**Calculated change in volume per atom, substitution energy and distance to the site's neighbours of point defects in crystals that contain gallium**

For 8 point defects in crystals that contain gallium, the change in volume per atom, substitution energy and distance to the site's neighbours were calculated with SevenNet-l3i5+D3(BJ) using SevenNet 0.13.0, and the results are given below.

```
crystal        crystal structure                                                                defect  change in volume (%)  substitution energy (eV)  mean distance to neighbours (Å)
AlGa3Sb4                     R3m                                            Sn-doped, cell of 32 atoms                   2.0                       0.5                           2.8160
GaTe                       P-6m2                                            Br-doped, cell of 32 atoms                   0.3                      −0.3                           2.7689
GaInSe2                   P6_3mc  Hg-doped, −1.5% biaxial strain in the (0001) plane, cell of 32 atoms                   0.6                       1.1                           2.6752
Ga2CuAgTe2Se2                 C2                                            Sb-doped, cell of 40 atoms                  −0.1                       0.6                           2.5874
Ga3P2N                      P3m1                                            As-doped, cell of 24 atoms                   4.3                      −0.7                           2.4431
YSc4GaN6                    P2/m                                             C-doped, cell of 24 atoms                   0.8                       3.5                           2.2567
Ga5InN6                       R3                                             P-doped, cell of 24 atoms                   4.2                       1.6                           2.2504
Al2GaF9                     Cmmm                                            Cl-doped, cell of 24 atoms                   3.8                       3.6                           2.1598
```

At the upper end of the range of substitution energy lies Cl-doped Al2GaF9 with 3.6 eV. At the lower end lies As-doped Ga3P2N with −0.7 eV. In general, a higher substitution energy goes with a smaller distance to the site's neighbours in this table, although the relation does not hold for every pair. An exception to this tendency is Sn-doped AlGa3Sb4: its substitution energy is higher than that of As-doped Ga3P2N (0.5 eV against −0.7 eV), yet its distance to the site's neighbours is larger (2.8160 Å against 2.4431 Å). Defects are modelled as neutral. The atoms added or removed are exchanged with the pure elements in the energies given.